Results for molybdenum vacancies: density of states near the Fermi level, defect formation energy and maximum shift of a host atom

For 12 molybdenum vacancies we calculated the density of states near the Fermi level, defect formation energy and maximum shift of a host atom with PBEsol in VASP, and the results are in the table below.

| crystal | crystal structure | defect | DOS within 0.4 eV of the Fermi level (states/eV per atom) | defect formation energy (eV) | max. shift of a host atom (Å) |
|---|---|---|---|---|---|
| ZrMoN2 | P-6m2 | Mo vacancy, cell of 31 atoms | 0.4 | 0.2 | 0.398 |
| Hf2NbMoN4 | P-6m2 | Mo vacancy, cell of 31 atoms | 0.4 | 0.5 | 0.086 |
| Al5Mo | P6_322 | Mo vacancy, cell of 47 atoms | 0.2 | 1.6 | 0.056 |
| Al5CuWMo | P4/mmm | Mo vacancy, cell of 31 atoms | 0.2 | 2.1 | 0.146 |
| PtIrMo6 | Pm-3 | Mo vacancy, cell of 31 atoms | 1.0 | 2.4 | 0.162 |
| MoB | Cmcm | Mo vacancy, cell of 27 atoms | 0.4 | 2.5 | 0.081 |
| Ti2Mo2CN | I-4m2 | Mo vacancy, cell of 29 atoms | 0.6 | 2.6 | 0.084 |
| HfMo2 | cubic Laves | Mo vacancy, cell of 23 atoms | 0.8 | 3.1 | 0.129 |
| MoSiGe | I4mm | Mo vacancy, cell of 26 atoms | 0.2 | 3.2 | 0.100 |
| W3Mo | P2/m | Mo vacancy, cell of 31 atoms | 0.5 | 3.3 | 0.030 |
| TaMoCN | P3m1 | Mo vacancy (site 2 of 2), cell of 31 atoms | 0.4 | 4.0 | 0.106 |
| IrMoO5 | Amm2 | Mo vacancy, +1.2% biaxial strain in the (001) plane, cell of 27 atoms | 0.5 | 8.9 | 0.617 |

The Mo vacancy in IrMoO5 comes out with the largest maximum shift of a host atom, at 0.617 Å, while the Mo vacancy in W3Mo has the smallest maximum shift of a host atom, at 0.030 Å. There is no clear pattern linking the maximum shift of a host atom to the density of states near the Fermi level in this table. These are neutral defects, with energies given for exchange of atoms with the pure elements.